**Results for films that contain cobalt: mean nearest-neighbour distance, work function and surface energy**

The table lists the mean nearest-neighbour distance, work function and surface energy of 9 films that contain cobalt, calculated with PBEsol in GPAW.

| crystal | crystal structure | film | mean nearest-neighbour distance (Å) | work function (eV) | surface energy (J/m²) |
|---|---|---|---|---|---|
| Co2NiSi6(11-20) | P-3m1 | 5.7 Å | 2.2877 | 4.92 | 1.88 |
| FeCo2Ge(110) | Heusler | 6.0 Å | 2.4016 | 4.86 | 1.96 |
| Al2CoNi(110) | P4/mmm | 8.0 Å | 2.4228 | 4.89 | 2.05 |
| AlCoRu(001) | Cmcm | 6.4 Å | 2.4360 | 4.83 | 2.08 |
| Fe2CoPd(110) | P4/mmm | 5.7 Å | 2.4399 | 4.88 | 2.35 |
| CoNiSi(001) | Pnma | 10.5 Å | 2.2749 | 4.74 | 2.50 |
| CoRh(11-20) | R-3m | 9.1 Å | 2.4783 | 4.58 | 2.60 |
| Ta3Co2Mo(110) | Fmm2 | 4.2 Å | 2.4684 | 4.22 | 3.06 |
| CoB(100) | Pnma | 10.2 Å | 1.9326 | 4.43 | 3.53 |

Crystals with a larger work function tend to have a lower surface energy. Al2CoNi(110) has a larger work function than FeCo2Ge(110), 4.89 eV against 4.86 eV, but a higher surface energy, 2.05 J/m² against 1.96 J/m². This runs against the trend. The mean work function is 4.85 eV for the 3 crystals that contain nickel and 4.63 eV for all others. Of all entries, the work function is largest for Co2NiSi6(11-20), at 4.92 eV, and smallest for Ta3Co2Mo(110), at 4.22 eV.